### Computed mean nearest-neighbour distance and band gap of single layers that contain oxygen

This record gives calculated mean nearest-neighbour distance and band gap for 6 single layers that contain oxygen. The calculations were run in VASP 6.6.1 with PBE.

```json
[
  {"crystal": "RuCl2O", "mean nearest-neighbour distance (Å)": 2.1211, "band gap (eV)": 0.0},
  {"crystal": "MgCuO2", "mean nearest-neighbour distance (Å)": 2.0382, "band gap (eV)": 0.0},
  {"crystal": "VBrO", "mean nearest-neighbour distance (Å)": 2.1511, "band gap (eV)": 0.0},
  {"crystal": "Pb4S3O", "mean nearest-neighbour distance (Å)": 2.6115, "band gap (eV)": 0.9},
  {"crystal": "Mg2SnSe6O", "mean nearest-neighbour distance (Å)": 2.4024, "band gap (eV)": 1.6},
  {"crystal": "Ge3SnO4", "mean nearest-neighbour distance (Å)": 1.9717, "band gap (eV)": 2.7}
]
```

Across these crystals, the band gap gave no useful indication of the mean nearest-neighbour distance. The mean nearest-neighbour distance ranged from 1.9717 Å for Ge3SnO4 to 2.6115 Å for Pb4S3O.